VASP was used with PBE to calculate the band gap and effective electron mass of the 6 crystals of 5 elements tabulated below. Geometry relaxation was done separately with r2SCAN, and the resulting structures were used as they stood. The mean atomic mass is not a calculated result. It follows directly from the chemical formula.

\begin{tabular}{lrrrr}
\hline
crystal & structure & mean atomic mass (u) & band gap (eV) & electron mass (mₑ) \\
\hline
SrMgZrSnO6 & I-4 & 41.79 & 3.4 & 0.38 \\
Zn4AsPH2O10 & P1 & 29.41 & 2.9 & 0.39 \\
HfSiGeSnO8 & I-4 & 43.83 & 2.7 & 0.36 \\
Zn4SiGeSn2N8 & P1 & 44.48 & 1.3 & 0.16 \\
Lu2Sc2Ga2InN7 & Imm2 & 56.58 & 1.0 & 0.34 \\
MgZnCd6Hg2Se10 & P1 & 97.75 & 0.4 & 0.05 \\
\hline
\end{tabular}

There is a broad tendency for a higher mean atomic mass to go with a smaller effective electron mass. One counter-example is Lu2Sc2Ga2InN7, whose mean atomic mass of 56.58 u is higher than the 44.48 u of Zn4SiGeSn2N8. Even so, its effective electron mass is larger, at 0.34 mₑ compared with 0.16 mₑ. Taking only the 3 crystals that contain oxygen, the mean effective electron mass comes to 0.38 mₑ. The other crystals give a mean of 0.18 mₑ.